For this sheet I ran PET-OMAD-S calculations in UPET 0.3.1 on 13 crystals of three elements. The table gives the resulting volume per atom and density. I did not calculate the mean atomic mass. It is fixed by the chemical formula alone.

```
crystal           mean atomic mass (u)  volume per atom (Å³)  density (g/cm³)
K3ZnH5 (I4/mcm)                  20.86                 16.74            2.069
Ga3AlN4 (P-43m)                  36.52                 11.15            5.437
ScNbSi4 (F222)                   41.70                 15.08            4.593
WSeO6 (P4mm)                     44.85                 13.01            5.723
LiTaO3 (P4/mbm)                  47.18                 11.29            6.941
Y2AgO4 (I4/mmm)                  49.95                 13.04            6.363
Ti5TlS8 (C2/m)                   50.01                 17.82            4.661
Ga7As3P4 (R3m)                   59.77                 21.18            4.685
Si5Ge7Sn2 (Imm2)                 63.30                 23.05            4.560
ZnCd3Se4 (Cm)                    89.81                 26.63            5.601
ZrSn3Se8 (R-3m)                  89.93                 26.00            5.744
Ta2ZnSn (Pmmm)                  136.50                 17.38           13.045
Cd3Pt3Sn2 (Pm)                  144.99                 18.95           12.704
```

- In most cases, the crystal with the larger volume per atom also has the higher mean atomic mass.
- I note an exception in K3ZnH5 and LiTaO3: K3ZnH5 has the larger volume per atom (16.74 Å³, against 11.29 Å³ for LiTaO3), while its mean atomic mass of 20.86 u is lower than the 47.18 u of LiTaO3.
- The 3 crystals that contain oxygen have a mean volume per atom of 12.45 Å³. For the others the mean is 19.40 Å³.